Calculations with r2SCAN in VASP were carried out for 14 point defects in crystals that contain rubidium, and the resulting change in volume per atom and maximum gap near the Fermi level are tabulated below.

```
crystal    crystal structure                      defect  change in volume (%)  max. gap near the Fermi level (eV)
RbLuO2                  R-3m                    14.3% Hf                  −1.1                                3.97
RbAu               CsCl type  Hg-doped, cell of 32 atoms                   0.7                                0.59
RbMgBO3             P6_3/mmc  Zn-doped, cell of 36 atoms                   4.9                                4.38
RbBr               rock salt                     12.5% S                  −0.6                                3.83
Rb2PdCl6               Fm-3m   K-doped, cell of 36 atoms                  −0.7                                1.42
Rb3Cr2Cl9           P6_3/mmc  Ta-doped, cell of 28 atoms                   2.1                                1.70
Rb2TeSe4                C2/m                    16.7% Nb                   2.3                                0.40
Rb5CuSe3               P-62m  Te-doped, cell of 27 atoms                   2.0                                0.65
Rb2PtCl4              P4/mmm  Au-doped, cell of 28 atoms                   0.8                                0.91
RbCaF3      cubic perovskite   K-doped, cell of 35 atoms                  −0.3                                7.35
RbPb2PBr2              P-6m2                      25% Se                  −1.3                                0.38
Rb2SnCl6               Fm-3m  Bi-doped, cell of 36 atoms                   1.5                                2.26
RbLaS2                  R-3m   Y-doped, cell of 28 atoms                  −1.6                                2.96
Rb3NbO8                I-42m   N-doped, cell of 24 atoms                   1.0                                2.10
```

The change in volume per atom and the maximum gap near the Fermi level appear to vary independently of each other in this set. The maximum gap near the Fermi level ranges from 0.38 eV for RbPb2PBr2 with 25% Se to 7.35 eV for K-doped RbCaF3.